Crystals that contain arsenic and their volume per atom and elastic constant C12

This table gives calculated volume per atom and elastic constant C12 for 13 crystals that contain arsenic. All values come from PET-OMAD-S calculations that we run in UPET.

```
crystal	volume per atom (Å³)	C12 (GPa)
Ga2In3AsN6 (P3m1)	13.9	131.28
Mo6SnAs (Pm-3)	15.5	126.53
NbAs (WC type)	17.1	88.55
Ga5AsP4 (I-4m2)	20.6	28.16
Ga3InAsP3 (P3m1)	22.1	50.36
Ga3AlAs4 (P-4m2)	22.8	24.04
AlAs (zinc blende)	22.9	51.28
MgGeAsP (R3m)	23.6	54.88
Ga2InAs2P (P3m1)	23.6	40.47
Al3Ga2SbAs4 (R3m)	24.0	37.10
Ca4In4SbAs3 (R3m)	27.6	24.25
CsLuScAsC (P4mm)	29.9	42.70
SrAgAs (P4_2/mmc)	30.8	11.51
```

At 131.28 GPa, the elastic constant C12 of Ga2In3AsN6 is the highest elastic constant C12 in the table. The lowest elastic constant C12 belongs to SrAgAs, with 11.51 GPa. The volume per atom and the elastic constant C12 mostly move in opposite directions: a larger volume per atom usually comes with a lower elastic constant C12. The trend breaks for CsLuScAsC and Ga3AlAs4. Although the volume per atom of CsLuScAsC is larger (29.9 Å³, compared with 22.8 Å³ for Ga3AlAs4), the elastic constant C12 of CsLuScAsC is higher (42.70 GPa, compared with 24.04 GPa). We find a further exception in MgGeAsP and Ga5AsP4. Although MgGeAsP has the larger volume per atom (23.6 Å³ for MgGeAsP, 20.6 Å³ for Ga5AsP4), its elastic constant C12 of 54.88 GPa is higher than the 28.16 GPa of Ga5AsP4.